**Calculation results for crystals of space group I4/mmm that contain silver, density of states near the Fermi level, formation energy and Fermi velocity**

The table covers 6 crystals of space group I4/mmm that contain silver. Its columns give the density of states near the Fermi level, formation energy and Fermi velocity. Every value comes from a calculation with PBE in Quantum ESPRESSO 7.5.

```
crystal  DOS within 0.2 eV of the Fermi level (states/eV per atom)  formation energy (eV/atom)  mean Fermi velocity (×10⁵ m/s)
Co2NiAg                                                        1.4                      0.3356                            2.58
Ti2Ag                                                          0.7                     -0.0696                            3.31
InAg3                                                          0.3                     -0.0436                           11.55
Hf2Ag                                                          0.4                     -0.1281                            4.58
ScAg2                                                          0.4                     -0.3172                            5.05
TiAg3                                                          1.0                      0.0926                            2.63
```

In formation energy, Co2NiAg leads the table with 0.3356 eV/atom. ScAg2 comes last with -0.3172 eV/atom. The Fermi velocity tends to fall as the formation energy rises. It is mostly lower where the formation energy is higher. InAg3 is an exception. Its formation energy is higher than that of Hf2Ag, -0.0436 eV/atom against -0.1281 eV/atom. Yet its Fermi velocity is higher, 11.55 ×10⁵ m/s against 4.58 ×10⁵ m/s.